For 12 sheets that contain tellurium, the electron affinity, ionisation energy and minimum direct gap were calculated with HSE06 using VASP 6.6.1, and the results are collected in the table below. The geometries come from an earlier relaxation with PBE+D3(BJ).

```
crystal                   form  electron affinity (eV)  ionisation energy (eV)  minimum direct gap (eV)
BiSbTe3               3 layers                   4.333                     4.9                     0.57
Sb2Te3                2 layers                   4.255                     4.8                     0.61
Sb2Te2O               2 layers                   4.054                     4.9                     0.82
As2Te3                2 layers                   4.165                     5.0                     0.84
Bi2Te2Se  parallel, Te over Se                   4.481                     5.3                     0.87
Bi2Te3                2 layers                   4.338                     5.2                     0.90
GaGeTe                2 layers                   3.809                     5.0                     1.21
ZnPTe3            single layer                   4.072                     5.3                     1.21
BiSb3Te6          single layer                   4.132                     5.2                     1.27
MoTe4Br           single layer                   3.949                     5.6                     1.64
Mo2TeS3               2 layers                   4.644                     6.3                     1.84
Sc2Te3                2 layers                   4.564                     5.5                     1.85
```

- There is a general tendency for the ionisation energy to rise with the minimum direct gap: a larger minimum direct gap mostly goes with a higher ionisation energy.
- GaGeTe and Bi2Te2Se go against this tendency. The minimum direct gap is larger for GaGeTe (1.21 eV) than for Bi2Te2Se (0.87 eV), whereas the ionisation energy of GaGeTe, 5.0 eV, is lower than that of Bi2Te2Se, 5.3 eV.
- At the top of the range for minimum direct gap is Sc2Te3, with 1.85 eV. At the bottom is BiSbTe3, with 0.57 eV.